The table lists the minimum optical phonon frequency, shear modulus and density of 9 crystals of space group C2/m, calculated with MACE-MPA-0 in MACE 0.3.16.

```
crystal     min. optical phonon at Γ (cm⁻¹)  shear modulus (GPa)  density (g/cm³)
BaSc2ZrS4                                53                 34.5              4.2
Ta2NbMoC4                               -39                187.1             11.2
Hf5Ti3N8                                 90                134.9             10.9
Mg2CdHg3O6                               64                 24.9              7.9
Zr5WN6                                  -67                108.8              8.4
VMoSn2S8                               -118                 22.4              4.1
Zr3CN2                                  120                162.5              7.0
MnCr2AuO4                                49                 39.6              7.0
InCo2Sb                                  68                 52.6              8.8
```

The density and the shear modulus tend to rise together: a higher density usually comes with a higher shear modulus. InCo2Sb and Zr3CN2 run against this tendency. The density is 8.8 g/cm³ for InCo2Sb and 7.0 g/cm³ for Zr3CN2, but the shear modulus of InCo2Sb, 52.6 GPa, is lower than that of Zr3CN2, 162.5 GPa. The highest density belongs to Ta2NbMoC4 (11.2 g/cm³). The lowest belongs to VMoSn2S8 (4.1 g/cm³). The phonon frequencies below follow the usual convention of giving imaginary values as negative numbers. Any such value means the structure is not stable in its present form.